Using PBEsol in Quantum ESPRESSO, I worked out the mean nearest-neighbour distance and formation energy for 9 crystals that contain cobalt, and these calculated values make up the table below. It should be said that the mean atomic mass is taken from the formula and is not an output of the calculations.

| crystal | structure | mean nearest-neighbour distance (Å) | formation energy (eV/atom) | mean atomic mass (u) |
|---|---|---|---|---|
| CoRuSn8 | I-4c2 | 2.69 | -0.11 | 111 |
| CoRh | R-3m | 2.57 | 0.09 | 81 |
| Ti3Co2NiSi2Ge | Pm | 2.40 | -0.80 | 50 |
| MnCoSb | I-4m2 | 2.49 | -0.02 | 79 |
| Al6Co2NiRu3 | P-3m1 | 2.50 | -0.65 | 53 |
| FeCoNi2 | R-3m | 2.46 | 0.01 | 58 |
| CaMgCo4S8 | F-43m | 2.29 | -0.74 | 40 |
| VCo6Si6 | P6/mmm | 2.33 | -0.56 | 44 |
| ZrHfCo4Ge4 | Cmmm | 2.40 | -0.51 | 80 |

Looking at the mean nearest-neighbour distance, the two ends of the range are CoRuSn8 at 2.69 Å and CaMgCo4S8 at 2.29 Å. Broadly speaking, the mean atomic mass and the mean nearest-neighbour distance rise together, though there are some exceptions. ZrHfCo4Ge4 goes against this. Its mean atomic mass is higher than that of Al6Co2NiRu3 (80 u against 53 u), yet its mean nearest-neighbour distance is smaller (2.40 Å against 2.50 Å).